The table lists the band gap and electron affinity of 16 films with (100) faces, calculated with PBEsol+D3(BJ) in GPAW 26.7.0. Relaxation of the structures was done separately, with PBE.

```
crystal           crystal structure                   film  band gap (eV)  electron affinity (eV)
Al2CO(100)                     Ima2                  7.9 Å            0.2                    4.62
Al2Ga3As3P2(100)               Imm2                  6.0 Å            0.4                    4.98
Te5Se(100)                       P2                  5.8 Å            0.5                    4.70
Ga3BiAs2(100)                 I-4m2                  4.2 Å            0.6                    3.71
Al4GaP5(100)                    I-4                  4.4 Å            0.7                    5.05
BiSbSe3(100)                   Pnma                 17.4 Å            0.9                    4.30
AlGa2As3(100)                  Imm2                  8.1 Å            1.1                    3.95
Ga3As2N(100)                   Imm2                  7.6 Å            1.2                    4.08
Ag2IBr(100)                  P4/nmm                  8.6 Å            1.4                    4.37
GaInP2(100)                  Pmn2_1                  8.1 Å            1.7                    3.80
Cd3TeSeS(100)                  Imm2                  4.4 Å            1.8                    3.64
SiGeO4(100)                    Cmmm                  9.2 Å            2.1                    5.62
GeO2(100)                    rutile                  6.7 Å            2.1                    6.30
MgO(100)                   P4_2/mnm                 13.9 Å            2.9                    2.65
MgZnF4(100)                 P-42_1m                  9.5 Å            4.5                    4.45
SiO2(100)                         –  8 Å, O at the surface            4.6                    4.08
```

GeO2(100) has the largest electron affinity, 6.30 eV, and MgO(100) the smallest, 2.65 eV. The band gap does not follow the electron affinity in any clear way here.